Below, the work function and surface energy of 9 films with (111) faces are shown. These values were obtained from PBEsol calculations in PySCF 2.15.1.

| crystal | crystal structure | film | work function (eV) | surface energy (J/m²) |
|---|---|---|---|---|
| Ir(111) | fcc | 6.6 Å | 2.01 | 4.250 |
| LaB6(111) | Pm-3m | 11.9 Å | 4.18 | 1.784 |
| Mo(111) | bcc | 7.2 Å | 4.24 | 3.465 |
| GdPt3(111) | Cu3Au type | 11.8 Å | 4.34 | 1.805 |
| Al3Rh(111) | Cu3Au type | 8.9 Å | 4.62 | 0.779 |
| Ag3Au(111) | Cu3Au type | 4.7 Å | 4.95 | 0.977 |
| Cu(111) | fcc | 12.4 Å | 5.08 | 1.571 |
| Pd(111) | fcc | 4.5 Å | 5.30 | 1.728 |
| Cs2GeI6(111) | Fm-3m | 13.1 Å | 5.54 | 0.081 |

In most cases, a higher surface energy goes with a smaller work function. Exceptions may occur. Against this tendency, the work function of Pd(111) (5.30 eV) is larger than that of Al3Rh(111) (4.62 eV), although Pd(111) has a higher surface energy (1.728 J/m² against 0.779 J/m²).